The table below lists 12 point defects in crystals that contain oxygen with their gap between filled and empty levels and maximum shift of a host atom, all calculated with PBE in the unnamed plane-wave code.

```
crystal     crystal structure                                                                 defect  gap between filled and empty levels (eV)  max. shift of a host atom (Å)
ScAlGa6O12                 P1                      Sc-on-Ga antisite (site 1 of 6), cell of 40 atoms                                     2.760                          0.112
InBO3                    R-3c                                            O vacancy, cell of 39 atoms                                     2.069                          0.444
TaNb2BiO10               Amm2                      Ta-on-Nb antisite (site 2 of 2), cell of 28 atoms                                     1.195                          0.015
PbO                         –                                     O vacancy, sheet, cell of 35 atoms                                     1.138                          0.108
MgZn3O4                  P3m1                                    Zn-on-Mg antisite, cell of 32 atoms                                     1.082                          0.025
Zn3CdO4                    Cm                              O vacancy (site 5 of 8), cell of 31 atoms                                     0.477                          0.276
HfO2                   P2_1/c                                      Hf interstitial, cell of 25 atoms                                     0.341                          0.275
Na6CuAuO4                Cmmm                             Na vacancy (site 2 of 4), cell of 47 atoms                                     0.000                          0.467
MgZn3Cd2O6                 C2                             Zn vacancy (site 1 of 2), cell of 35 atoms                                     0.000                          0.408
KNbO3                    P4mm                              O vacancy (6-fold site), cell of 29 atoms                                     0.000                          0.516
HfGeO4                 I4_1/a                                           Hf vacancy, cell of 23 atoms                                     0.000                          0.487
Ta2O5                    Cmmm  Ta vacancy, +1.5% biaxial strain in the (001) plane, cell of 41 atoms                                     0.000                          0.919
```

There is a tendency for the gap between filled and empty levels to be smaller where the maximum shift of a host atom is larger. The O vacancy in InBO3 and the Zn-on-Mg antisite in MgZn3O4 go against this: the maximum shift of a host atom of the O vacancy in InBO3 is larger (0.444 Å against 0.025 Å), yet its gap between filled and empty levels is larger (2.069 eV against 1.082 eV). The Ta-on-Nb antisite in TaNb2BiO10 sits at the low end with a maximum shift of a host atom of 0.015 Å, and the Ta vacancy in Ta2O5 at the high end with 0.919 Å.